### Shear modulus and linear thermal expansion coefficient at 300 K of crystals of space group R3m

The data cover 17 crystals of space group R3m. For each one the table gives the shear modulus and linear thermal expansion coefficient at 300 K. We calculated them with PBEsol, using VASP.

```
crystal    shear modulus (GPa)  linear thermal expansion at 300 K (×10⁻⁶/K)
B2SbAs                   100.1                                            5
GaBAs2                    64.4                                            6
Ga2PN                     56.9                                            6
AlGa3P4                   51.3                                            5
Ga3AlAs4                  42.1                                            6
Al3InP4                   41.5                                            3
Al4SbAs2P                 37.0                                            4
YScN2                     33.3                                            4
In4AsP3                   30.9                                            5
SnTe                      30.7                                           19
GaIn3As3P                 29.4                                            5
Zn2TeS                    27.2                                            9
CdPbTeSe                  21.8                                           19
MgS                       18.1                                            5
MgHgS2                    16.5                                            3
HgCdTe2                   14.1                                            6
MgCdTe2                   12.8                                            5
```

B2SbAs has the highest shear modulus in the table, 100.1 GPa. MgCdTe2 has the lowest shear modulus, 12.8 GPa. The linear thermal expansion coefficient at 300 K does not follow the shear modulus in any clear way in these data. 3 crystals in the table contain magnesium. Their mean shear modulus is 15.8 GPa, against 41.5 GPa for the rest.